Calculated maximum zone-centre phonon frequency without LO shift and volume per atom for crystals that contain antimony

We ran LDA calculations in the unnamed plane-wave code for 17 crystals that contain antimony, and the table shows the resulting maximum zone-centre phonon frequency without LO shift and volume per atom.

| crystal | structure | max. phonon at Γ, no LO shift (cm⁻¹) | volume per atom (Å³) |
|---|---|---|---|
| WSb2O6 | Aea2 | 1010 | 13.07 |
| CoSb6Se2 | P-62m | 185 | 23.07 |
| Mg4Sb2Se | P4/mmm | 282 | 25.59 |
| Ga3BSbP3 | Pmm2 | 574 | 19.02 |
| Al2InBSb4 | R3m | 539 | 26.91 |
| Al3InSb4 | R3m | 326 | 29.67 |
| InB3Sb4 | R3m | 603 | 20.82 |
| AlGa3SbAs3 | Pmm2 | 367 | 23.48 |
| AlGa3SbP3 | Pmm2 | 420 | 21.57 |
| K3Sb | Fm-3m | 122 | 34.33 |
| La2RuSbO6 | Fm-3m | 692 | 12.77 |
| PtSb2 | Pa-3 | 197 | 22.06 |
| PdSb2 | Pa-3 | 203 | 22.01 |
| AuSb2 | Pa-3 | 164 | 24.23 |
| Al6Sb3As2P | P3m1 | 426 | 24.87 |
| CoSb6Te2 | P-62m | 161 | 25.17 |
| NbSbO4 | Cmmm | 678 | 12.98 |

The highest maximum zone-centre phonon frequency without LO shift in this set belongs to WSb2O6 (1010 cm⁻¹). The lowest belongs to K3Sb (122 cm⁻¹). The volume per atom mostly runs against the maximum zone-centre phonon frequency without LO shift: when the maximum zone-centre phonon frequency without LO shift is higher, the volume per atom is usually smaller. The trend does not hold for Al2InBSb4 and PtSb2. Al2InBSb4 has a higher maximum zone-centre phonon frequency without LO shift than PtSb2 (539 cm⁻¹ and 197 cm⁻¹). Its volume per atom of 26.91 Å³ is still larger than the 22.06 Å³ of PtSb2. The 3 crystals that contain oxygen have a mean maximum zone-centre phonon frequency without LO shift of 793 cm⁻¹. The others average 326 cm⁻¹.